# A look at crystals of space group C2/m through their formation energy, minimum direct gap and effective electron mass

For 10 crystals of space group C2/m, we calculated the formation energy, minimum direct gap and effective electron mass with r2SCAN, using GPAW 26.7.0. The results are collected in the table that follows. Unlike the other columns, the mean atomic mass requires no calculation of the crystal. The formula alone fixes it.

```
crystal	mean atomic mass (u)	formation energy (eV/atom)	minimum direct gap (eV)	electron mass (mₑ)
Sc5InN6	35	-1.79	0.940	0.315
GaInS3	56	-0.79	1.336	0.153
Cd2Sn3O8	55	-1.66	1.850	0.240
Sc2AlIn2N5	42	-1.03	2.040	0.554
Li2ScBiS4	50	-1.44	2.085	0.979
Ca2HgC3N6	33	-0.55	2.274	1.322
ScAlCu2O4	33	-2.37	2.337	0.676
TaNO	70	-2.13	2.868	1.197
Ti4Pb2O9F2	46	-2.95	3.019	1.792
Pb2SO5	66	-1.51	3.686	0.593
```

The largest minimum direct gap belongs to Pb2SO5 (3.686 eV), while Sc5InN6 has the smallest (0.940 eV). As a rule of thumb, the minimum direct gap follows the effective electron mass here. A crystal whose effective electron mass is larger mostly has a minimum direct gap that is larger. Compare Ca2HgC3N6 and Pb2SO5: the effective electron mass is larger for Ca2HgC3N6 (1.322 mₑ, against 0.593 mₑ), while the minimum direct gap is smaller (2.274 eV, against 3.686 eV). The 3 crystals that contain indium have a mean minimum direct gap of 1.439 eV, while the rest average 2.588 eV.